For 10 crystals that contain potassium, I calculated the band gap, effective electron mass and density with LDA as implemented in VASP 6.6.1. The results are collected in the following table. Note on the mean atomic mass: it follows from the formula and does not depend on the calculations. Measured volumes are usually slightly larger than those from LDA. The densities reported here are therefore likely slightly high.

| crystal | mean atomic mass (u) | band gap (eV) | electron mass (mₑ) | density (g/cm³) |
|---|---|---|---|---|
| K2S (antifluorite) | 36.8 | 2.31 | 0.34 | 1.96 |
| KTi2AlO6 (Amm2) | 25.8 | 2.99 | 2.10 | 2.77 |
| K5AuSbP (P6_3mc) | 68.1 | 0.63 | 0.26 | 3.42 |
| RbKPb2Cl6 (P4/mmm) | 75.2 | 1.51 | 0.22 | 3.73 |
| K2SeBr6 (Fm-3m) | 70.7 | 1.24 | 0.25 | 4.11 |
| K2Ge2Se5 (C2/c) | 68.7 | 1.16 | 0.36 | 4.27 |
| K2PtSeS (Pmmm) | 76.9 | 0.88 | 0.55 | 5.34 |
| K2PtSeS (Pmmn) | 76.9 | 0.87 | 0.47 | 5.35 |
| K2TaNbO6 (R-3m) | 44.8 | 1.76 | 0.38 | 5.99 |
| K2TaSbO6 (P4/mmm) | 47.7 | 0.91 | 0.25 | 6.42 |

The band gap ranges from 0.63 eV for K5AuSbP to 2.99 eV for KTi2AlO6. As a rule, though with some exceptions, I find a lower mean atomic mass for crystals whose band gap is larger. This does not hold for RbKPb2Cl6 and K5AuSbP. Although the band gap of RbKPb2Cl6 is larger (1.51 eV compared with 0.63 eV), its mean atomic mass of 75.2 u is higher than the 68.1 u of K5AuSbP. Another exception concerns K2SeBr6 and K2TaSbO6. Although the band gap of K2SeBr6 is larger (1.24 eV compared with 0.91 eV), its mean atomic mass (70.7 u) is higher than that of K2TaSbO6 (47.7 u). I find a mean band gap of 1.89 eV for the 3 crystals that contain oxygen, and 1.23 eV for the rest.